This table holds calculated density and volume per atom for 12 crystals of three elements. The method is rigid-ion Morse, the program LAMMPS. The mean atomic mass is not a calculated result but follows from the formula.

```
crystal          density (g/cm³)  volume per atom (Å³)  mean atomic mass (u)
GeSn3O8 (Cmmm)              6.83                  11.3                  46.4
Zr3SnO8 (Pm-3m)             6.56                  11.0                  43.4
Ba2MgO3 (P-3m1)             5.87                  16.3                  57.8
CuCrO2 (R-3m)               5.46                  11.2                  36.9
BaSr3O4 (Pm-3m)             5.34                  18.0                  58.0
CaZnO2 (P4/mmm)             4.82                  11.8                  34.4
TiGeO4 (I-4m2)              4.73                  10.8                  30.7
TiMnO3 (R3c)                4.66                  10.8                  30.2
MgGeO3 (Cm)                 4.42                  10.9                  29.0
Ti3SiO8 (C2/m)              4.18                   9.9                  25.0
ScAl3O6 (Cm)                3.75                   9.8                  22.2
GeSnO4 (P6_3mc)             2.86                  24.7                  42.6
```

The volume per atom mostly rises with the mean atomic mass: a higher mean atomic mass tends to mean a larger volume per atom. Against this tendency, Zr3SnO8 has a higher mean atomic mass than CaZnO2 (43.4 u against 34.4 u) and yet a smaller volume per atom (11.0 Å³ against 11.8 Å³). For Zr3SnO8, mean atomic mass 43.4 u and volume per atom 11.0 Å³, for GeSnO4, 42.6 u and 24.7 Å³: close in mean atomic mass, clearly apart in volume per atom. The volume per atom ranges from 9.8 Å³ for ScAl3O6 to 24.7 Å³ for GeSnO4.